### Crystals that contain nitrogen: mean nearest-neighbour distance and density

We calculated the mean nearest-neighbour distance and density of 7 crystals that contain nitrogen with PBEsol in VASP 6.6.1, and the table summarizes the results. The mean atomic mass is included for reference. It is fixed by the formula, not computed.

```
crystal,mean atomic mass (u),mean nearest-neighbour distance (Å),density (g/cm³)
KN3 (I4/mcm),20,1.724,1.178
Zn3Al2Ge3N8 (Pm),36,1.854,5.248
Hf3Ge3N8 (Pm),62,1.915,7.154
Ta2Nb2V3N7 (C2/m),57,2.048,9.717
WMo3N4 (P2/m),66,2.159,11.127
HfWMo2N4 (P3m1),76,2.176,12.369
ZrTa2N3 (P-6m2),83,2.226,12.330
```

Crystals with a larger mean nearest-neighbour distance mostly have a higher density as well, though this is a tendency and not a strict rule. The trend does not hold for ZrTa2N3 and HfWMo2N4. The mean nearest-neighbour distance is 2.226 Å for ZrTa2N3 and 2.176 Å for HfWMo2N4, while the density is 12.330 g/cm³ and 12.369 g/cm³ respectively, so the density of ZrTa2N3 is lower.